We calculated the density, minimum optical phonon frequency and volume per atom for 9 crystals that contain germanium with PET-MAD-S 1.6 in UPET 0.3.1, and the results are listed below. One column is different from the rest: the mean atomic mass follows from the formula and is not a calculated result.

| crystal | mean atomic mass (u) | density (g/cm³) | min. optical phonon at Γ (cm⁻¹) | volume per atom (Å³) |
|---|---|---|---|---|
| ZrGeO4 (Cmmm) | 38.0 | 5.69 | 139.61 | 11.078 |
| Ba2GeSnF12 (C2/m) | 43.4 | 4.97 | -59.28 | 14.477 |
| TiVGe4 (F222) | 64.9 | 7.16 | 91.76 | 15.044 |
| ScGeSbS4 (I-4m2) | 52.5 | 3.95 | -181.86 | 22.087 |
| InGeSbS4 (I-4m2) | 62.5 | 4.63 | -210.01 | 22.417 |
| Si3GeSn2P8 (Pm) | 45.9 | 3.35 | -111.79 | 22.732 |
| ZnCu2GeTe2Se2 (P1) | 84.8 | 5.76 | 56.89 | 24.430 |
| GeSnSb4Se8 (Cm) | 93.6 | 5.34 | -115.45 | 29.100 |
| GeSnSb2Te5 (Cm) | 119.2 | 6.00 | -93.01 | 32.983 |

There is a tendency here: a higher minimum optical phonon frequency usually goes along with a higher density. ZrGeO4 and GeSnSb2Te5 go against this. With 139.61 cm⁻¹, ZrGeO4 has the higher minimum optical phonon frequency (for GeSnSb2Te5 it is -93.01 cm⁻¹), but the density of ZrGeO4, 5.69 g/cm³, is lower than that of GeSnSb2Te5, 6.00 g/cm³.

Here is how to read a negative phonon frequency in this table: it is an imaginary frequency written with a minus sign. A structure with such a frequency is not stable in this form.